# Crystals of space group P3m1: calculated minimum optical phonon frequency and bulk modulus

For 12 crystals of space group P3m1 I calculated the minimum optical phonon frequency and bulk modulus with AM05, using SIESTA. The results are in the table.

```
crystal	min. optical phonon at Γ (cm⁻¹)	bulk modulus (GPa)
MgHg2Te3	21	38
Cd2TeSe	31	46
AlGaInSb3	35	47
In3SbP2	36	53
Hg4Se3S	19	53
AlGaInAs3	45	63
Zn2HgS3	37	65
CdCuS2	52	66
Zn6Se5S	34	72
TiHgN2	69	136
ZnSiN2	165	178
WMoN2	91	303
```

There was a general tendency for a higher minimum optical phonon frequency to go with a higher bulk modulus. AlGaInAs3 and Zn6Se5S did not fit this. The minimum optical phonon frequency of AlGaInAs3 was higher (45 cm⁻¹ against 34 cm⁻¹), but its bulk modulus was lower, 63 GPa against 72 GPa. Another exception was Cd2TeSe. Its minimum optical phonon frequency of 31 cm⁻¹ was higher than the 19 cm⁻¹ of Hg4Se3S, but its bulk modulus, 46 GPa, was lower than the 53 GPa of Hg4Se3S.